**Calculated band gaps of crystals of space group R-3c**

The table lists band gaps for 9 crystals of space group R-3c, calculated with HSE03 in VASP. Structures were relaxed beforehand with PBE. The column of mean atomic mass follows directly from each formula.

| crystal | mean atomic mass (u) | band gap (eV) |
|---|---|---|
| NaNO3 | 17.0 | 4.7 |
| Ga2O3 | 37.5 | 3.8 |
| AlInO3 | 38.0 | 3.3 |
| ScInO3 | 41.6 | 3.1 |
| Y2O3 | 45.2 | 5.8 |
| In2O3 | 55.5 | 2.2 |
| Rb3AuO2 | 80.9 | 3.0 |
| Tl2O3 | 91.4 | 0.0 |
| Bi2O3 | 93.2 | 3.0 |

Band gap ranges from 0.0 eV for Tl2O3 to 5.8 eV for Y2O3. The band gap is mostly smaller where the mean atomic mass is higher. Against this tendency, the mean atomic mass of Y2O3 exceeds that of Ga2O3 (45.2 u against 37.5 u), while its band gap is larger: 5.8 eV against 3.8 eV.